Crystals that contain selenium, calculated density of states near the Fermi level, degree of spin polarisation near the Fermi level and net spin moment per atom

The following density of states near the Fermi level, degree of spin polarisation near the Fermi level and net spin moment per atom values were obtained from GPAW 26.7.0 calculations with WC. The set comprised 8 crystals that contain selenium. The geometries used were taken from prior relaxations with PBEsol. The mean atomic mass listed was obtained from the formula of each crystal.

```
crystal	DOS within 0.2 eV of the Fermi level (states/eV per atom)	degree of spin polarisation (%)	net moment per atom (μB)	mean atomic mass (u)
LiFeSe2 (I4_1/amd)	0.963	68.9	0.6	55.2
CrSe (NiAs type)	0.725	44.1	1.6	65.5
VAgSeO (Pmm2)	0.469	59.4	0.5	63.4
Fe3Se4 (C2/m)	0.860	18.8	0.4	69.1
VAuSeO (Pmm2)	0.591	31.6	0.2	85.7
V2SeO2 (I4_1md)	0.804	35.2	0.5	42.6
V3Te2Se (P-6m2)	0.885	51.4	0.9	81.2
HfVSe4 (Cmmm)	0.647	82.0	0.2	90.9
```

The degree of spin polarisation near the Fermi level ranged from 18.8 % for Fe3Se4 to 82.0 % for HfVSe4. The data showed no consistent trend between the net spin moment per atom and the degree of spin polarisation near the Fermi level.